This table contains 8 crystals of space group I4_1/a and their shear modulus, lattice parameter a and Poisson's ratio, each calculated with PET-MAD-S 1.6 in UPET.

| crystal | shear modulus (GPa) | a (Å) | Poisson's ratio |
|---|---|---|---|
| Li4PH | 22.3 | 5.37 | 0.1850 |
| Li4AsH | 15.0 | 5.41 | 0.2687 |
| CaWS4 | 16.9 | 6.24 | 0.3288 |
| Cu2PdO4 | 52.6 | 5.35 | 0.3336 |
| CaWSe4 | 14.0 | 6.51 | 0.3359 |
| Cu2PtO4 | 46.3 | 5.35 | 0.3399 |
| TiV2H4 | 47.6 | 5.09 | 0.3516 |
| BaWS4 | 9.8 | 6.51 | 0.3660 |

BaWS4 shows the highest Poisson's ratio, 0.3660, while Li4PH shows the lowest Poisson's ratio, 0.1850. In these data, the shear modulus gives no clear indication of the Poisson's ratio. The 3 crystals that contain hydrogen have a mean Poisson's ratio of 0.2684, the others one of 0.3408.